# Crystals of space group R-3m: volume per atom and density

The table below gives calculated values of the volume per atom and density for 8 crystals of space group R-3m. All calculations used PET-OMat-S as implemented in UPET 0.3.1.

```json
[
  {"crystal": "CdIr4", "volume per atom (Å³)": 15.4, "density (g/cm³)": 19.0},
  {"crystal": "Ir4SiGe", "volume per atom (Å³)": 15.7, "density (g/cm³)": 15.4},
  {"crystal": "Rb2Na2PCl", "volume per atom (Å³)": 39.6, "density (g/cm³)": 2.0},
  {"crystal": "Sr4Se3S", "volume per atom (Å³)": 30.4, "density (g/cm³)": 4.2},
  {"crystal": "InNi", "volume per atom (Å³)": 16.6, "density (g/cm³)": 8.7},
  {"crystal": "NaYS2", "volume per atom (Å³)": 22.9, "density (g/cm³)": 3.2},
  {"crystal": "CaMg", "volume per atom (Å³)": 32.6, "density (g/cm³)": 1.6},
  {"crystal": "Li2Mn3CoO8", "volume per atom (Å³)": 10.0, "density (g/cm³)": 4.3}
]
```

Across the table, volume per atom and density broadly move in opposite directions. One departure from this trend involves Ir4SiGe and Li2Mn3CoO8: although the volume per atom of Ir4SiGe is larger (15.7 Å³ versus 10.0 Å³), its density, 15.4 g/cm³, is higher than that of Li2Mn3CoO8, 4.3 g/cm³.

Ir4SiGe is denser than Li2Mn3CoO8 even though its volume per atom is larger. The reason is the mean atomic mass, 144.9 u for Ir4SiGe against 26.1 u for Li2Mn3CoO8, which enters the density directly as mean mass divided by volume per atom. The volume per atom ranges from 10.0 Å³ for Li2Mn3CoO8 to 39.6 Å³ for Rb2Na2PCl.